## Calculated effective electron mass and effective hole mass of crystals of space group P-6m2

This table brings together the effective electron mass and effective hole mass of 8 crystals of space group P-6m2. The numbers come from calculations with PBE+D3(BJ) in VASP 6.6.1. The column with the mean atomic mass needs no calculation, since it follows from the chemical formula.

| crystal | electron mass (mₑ) | mean atomic mass (u) | hole mass (mₑ) |
|---|---|---|---|
| ZnPbTe2 | 0.097 | 131.9 | 0.448 |
| W3MoSe8 | 0.494 | 106.6 | 0.881 |
| W3MoS8 | 0.564 | 75.3 | 0.674 |
| WMoS4 | 0.552 | 68.0 | 0.674 |
| W3MoO8 | 0.647 | 64.6 | 0.494 |
| GaS | 0.472 | 50.9 | 0.395 |
| Al4PN3 | 0.203 | 22.6 | 1.494 |
| AlB7P8 | 0.390 | 21.9 | 0.465 |

There is no clear link between the effective electron mass and the effective hole mass in these results. The 4 crystals that contain molybdenum have a mean effective electron mass of 0.564 mₑ, compared with 0.290 mₑ for the rest. In the series W3MoO8 0.647 mₑ, W3MoS8 0.564 mₑ, W3MoSe8 0.494 mₑ, only one element changes, moving down its group, and the effective electron mass falls at every step. Among these crystals, W3MoO8 has the largest effective electron mass, at 0.647 mₑ, while ZnPbTe2 has the smallest effective electron mass, at 0.097 mₑ.